For 16 crystals of space group Cmcm that contain phosphorus, we calculate the maximum atomic spin moment, formation energy and volume per atom with PBE, running the calculations in VASP, and collect the results in the table below.

| crystal | max. spin moment of an atom (μB) | formation energy (eV/atom) | volume per atom (Å³) |
|---|---|---|---|
| FePO4 | 4.00 | -1.78 | 11.30 |
| Zr3Fe2SiP2 | 0.02 | -1.01 | 15.14 |
| Sr4CoPd4P5 | 0.47 | -0.89 | 20.17 |
| LaCo5P3 | 0.00 | -0.81 | 13.19 |
| Sr4Li2Mn3P6 | 3.88 | -0.77 | 21.21 |
| Nb3CrP3 | 2.29 | -0.77 | 15.58 |
| V3PC | 0.00 | -0.71 | 11.36 |
| Ba4Li3Co2P6 | 1.80 | -0.69 | 23.80 |
| SrFe5P3 | 2.36 | -0.57 | 13.70 |
| LaCo2BP | 0.00 | -0.55 | 14.27 |
| Cs2NiP2 | 0.00 | -0.47 | 30.65 |
| Rb2NiP2 | 0.00 | -0.46 | 27.50 |
| VFe2BP | 1.22 | -0.30 | 10.57 |
| Mn4As2P | 2.41 | -0.27 | 13.56 |
| Fe3BP | 1.47 | -0.27 | 10.05 |
| Ni2SnP2 | 0.00 | -0.15 | 16.75 |

The maximum atomic spin moments scatter without a clear trend when we order the crystals by formation energy.